## Crystals of space group P4/nmm: bulk modulus, density and Poisson's ratio

Values of bulk modulus, density and Poisson's ratio are given for 10 crystals of space group P4/nmm. All were obtained from PBEsol calculations performed with Quantum ESPRESSO 7.5.

```
crystal	bulk modulus (GPa)	density (g/cm³)	Poisson's ratio
NaLiSe	32	3.058	0.23
SrHCl	44	3.658	0.25
SrZnPF	66	4.784	0.26
SrIF	19	4.933	0.20
BaZnAsF	56	5.917	0.34
MoSiAs	178	7.293	0.28
PbIF	20	7.464	0.25
PbBrF	47	7.853	0.32
HfSnSe	108	9.892	0.28
TiAu	163	12.400	0.31
```

The highest and lowest values of the Poisson's ratio are those of BaZnAsF (0.34) and SrIF (0.20). Where the Poisson's ratio is higher, the bulk modulus is mostly higher too.

BaZnAsF departs from this tendency: its Poisson's ratio is higher than that of MoSiAs (0.34 against 0.28), yet its bulk modulus is lower (56 GPa against 178 GPa). The 3 crystals in the table that contain strontium differ in mean Poisson's ratio from the others: 0.24 compared with 0.29.